Crystals of space group P-3m1 that contain carbon: mean nearest-neighbour distance, formation energy and lattice parameter c

The mean nearest-neighbour distance, formation energy and lattice parameter c of 6 crystals of space group P-3m1 that contain carbon were calculated with r2SCAN+D3(BJ), using the unnamed code, and are collected in the table.

| crystal | mean nearest-neighbour distance (Å) | formation energy (eV/atom) | c (Å) |
|---|---|---|---|
| Zr3CN2 | 2.29 | −1.7450 | 7.98 |
| Hf3CN2 | 2.26 | −1.7412 | 7.87 |
| Ta2NbC3 | 2.22 | −0.7439 | 7.72 |
| NbW2C3 | 2.18 | −0.0953 | 7.61 |
| Ti3CN2 | 2.11 | −1.7326 | 7.35 |
| NbV2C3 | 2.11 | −0.5856 | 7.32 |

On the whole, the lattice parameter c is larger where the mean nearest-neighbour distance is larger. The series Ti3CN2 7.35 Å, Zr3CN2 7.98 Å, Hf3CN2 7.87 Å varies one element down a group, yet the lattice parameter c shows no steady trend. At 7.98 Å, the lattice parameter c of Zr3CN2 is the largest in the table. That of NbV2C3, 7.32 Å, is the smallest.